Calculated shear modulus and longitudinal speed of sound for crystals that contain nitrogen

What follows is a table of 9 crystals that contain nitrogen. For each, the shear modulus and longitudinal speed of sound come from calculations with HSE06, carried out in the unnamed plane-wave code.

| crystal | shear modulus (GPa) | longitudinal speed of sound (km/s) |
|---|---|---|
| Ti4C3N (Pm-3m) | 223.9 | 10.701 |
| Sc2AlN3 (I4/mmm) | 174.1 | 10.379 |
| Sc4AlInN6 (Cmmm) | 155.5 | 9.133 |
| Sc2InN3 (I4/mmm) | 140.7 | 8.234 |
| Si3Sn3N8 (Imm2) | 130.7 | 8.224 |
| SiGe2Sn3N8 (Cm) | 135.8 | 7.720 |
| HfN (rock salt) | 172.2 | 6.111 |
| TaN (rock salt) | 131.7 | 5.937 |
| Y3InN (Pm-3m) | 71.6 | 5.627 |

The longitudinal speed of sound and the shear modulus are broadly linked, in that crystals with a higher longitudinal speed of sound mostly show a higher shear modulus. The tendency does not hold everywhere. Compared with HfN, Sc2InN3 has a higher longitudinal speed of sound (8.234 km/s against 6.111 km/s) but a lower shear modulus (140.7 GPa against 172.2 GPa). The highest shear modulus belongs to Ti4C3N (223.9 GPa), while Y3InN has the lowest (71.6 GPa). Of the crystals in the table, 3 contain indium. Their mean shear modulus is 122.6 GPa, against 161.4 GPa for the others.